Calculated effective electron mass and effective hole mass for crystals that contain magnesium

The effective electron mass and effective hole mass of 10 crystals that contain magnesium were calculated with r2SCAN in VASP and are gathered in the table that follows. The mean atomic mass in the table is not a calculated result but follows directly from the chemical formula.

```
crystal            structure  electron mass (mₑ)  hole mass (mₑ)  mean atomic mass (u)
MgCd7Se8                P3m1               0.114            0.34                 90.18
Mg2ZnCd2Hg3Te8            Cm               0.081            0.20                122.59
MgZn3O4                   Cc               0.248            0.80                 35.56
MgHgS2                 P-4m2               0.181            0.42                 72.25
MgCdHg2SeS3               Pm               0.087            0.25                 89.13
Mg2Ge           antifluorite               0.242            0.20                 40.41
MgO                rock salt               0.366            0.90                 20.15
Cs3Mg3Br5Cl4             P-1               0.406            1.37                 67.53
MgAl2N2F2              F-43m               0.328            0.86                 20.61
MgZnCdO3              Cmc2_1               0.251            0.85                 41.68
```

As a rule, though with exceptions, a crystal whose effective hole mass is larger also has a larger effective electron mass. Compare MgCd7Se8 with Mg2Ge. The former has the larger effective hole mass, 0.34 mₑ against 0.20 mₑ, but its effective electron mass is smaller, 0.114 mₑ against 0.242 mₑ. No crystal here exceeds Cs3Mg3Br5Cl4 in effective electron mass, and none falls below Mg2ZnCd2Hg3Te8, whose value of 0.081 mₑ compares with 0.406 mₑ for Cs3Mg3Br5Cl4.